Table of density of states near the Fermi level and formation energy for crystals of space group P6/mmm

Here we collect the density of states near the Fermi level and formation energy of 11 crystals of space group P6/mmm. The values come from calculations with optB86b-vdW, run in VASP 6.6.1. The formula alone gives the mean atomic mass. No calculation is needed for it.

```
crystal   mean atomic mass (u)  DOS within 0.2 eV of the Fermi level (states/eV per atom)  formation energy (eV/atom)
SrGa2Au3                136.33                                                      0.447                      -0.470
CaPt6B2                 136.91                                                      0.292                      -0.541
SrPt6B2                 142.19                                                      0.280                      -0.513
NbGa2                    77.45                                                      0.520                      -0.129
SrGa2Pt3                135.38                                                      0.260                      -0.865
LaIr3Pb2                188.33                                                      0.549                       0.025
YPt6B2                  142.33                                                      0.291                      -0.650
NbB2                     38.18                                                      0.354                      -0.751
Si2Sn                    58.29                                                      0.577                       0.406
LaIr3Ge2                143.47                                                      0.345                      -0.664
SrGa2Ag3                 91.78                                                      0.486                      -0.250
```

The density of states near the Fermi level and the formation energy tend to rise together. A higher density of states near the Fermi level usually goes with a higher formation energy. An exception is NbB2. Its density of states near the Fermi level of 0.354 states/eV per atom is higher than the 0.280 states/eV per atom of SrPt6B2. Its formation energy of -0.751 eV/atom is lower than the -0.513 eV/atom of SrPt6B2.